### A table of lattice parameter a, density of states near the Fermi level and density for crystals of space group P4mm that contain selenium

Calculations with LDA in CP2K provide the lattice parameter a, density of states near the Fermi level and density of the 12 crystals of space group P4mm that contain selenium gathered in the table below. As is usual for LDA, the volumes here are likely to be slightly smaller than measured, and the densities correspondingly slightly too high. These results do not establish that each crystal can be made, since calculations of this kind cannot show that. Some of the crystals exist only on paper.

<table>
<tr><th>crystal</th><th>a (Å)</th><th>DOS within 0.2 eV of the Fermi level (states/eV per atom)</th><th>density (g/cm³)</th></tr>
<tr><td>Cr2SeS</td><td>3.403</td><td>0.8</td><td>5.34</td></tr>
<tr><td>Mn2SeS</td><td>3.468</td><td>0.6</td><td>5.55</td></tr>
<tr><td>Fe2SeS</td><td>3.552</td><td>0.6</td><td>5.68</td></tr>
<tr><td>Co2SeS</td><td>3.532</td><td>1.1</td><td>6.08</td></tr>
<tr><td>Cr2TeSe</td><td>3.495</td><td>0.8</td><td>6.66</td></tr>
<tr><td>Cd4TeSeS2</td><td>3.941</td><td>0.2</td><td>6.74</td></tr>
<tr><td>Mn2TeSe</td><td>3.555</td><td>0.7</td><td>6.86</td></tr>
<tr><td>Sn2TeSe</td><td>4.157</td><td>0.4</td><td>7.08</td></tr>
<tr><td>Cd3SnTeSe3</td><td>4.082</td><td>0.2</td><td>7.09</td></tr>
<tr><td>Fe2TeSe</td><td>3.515</td><td>0.8</td><td>7.12</td></tr>
<tr><td>Cd3SnTe2Se2</td><td>4.147</td><td>0.3</td><td>7.16</td></tr>
<tr><td>Ni4Te3Se</td><td>3.592</td><td>0.9</td><td>7.77</td></tr>
</table>

Among these crystals the lattice parameter a is largest for Sn2TeSe, at 4.157 Å, and smallest for Cr2SeS, at 3.403 Å. The density and the lattice parameter a tend to go together: where the density is higher, the lattice parameter a is mostly larger as well. Compare Fe2TeSe and Cd4TeSeS2. Although the density of Fe2TeSe is higher (7.12 g/cm³ against 6.74 g/cm³), its lattice parameter a (3.515 Å) is smaller than the 3.941 Å of Cd4TeSeS2. A mean lattice parameter a of 4.129 Å is found for the 3 crystals that contain tin, and of 3.561 Å for the rest.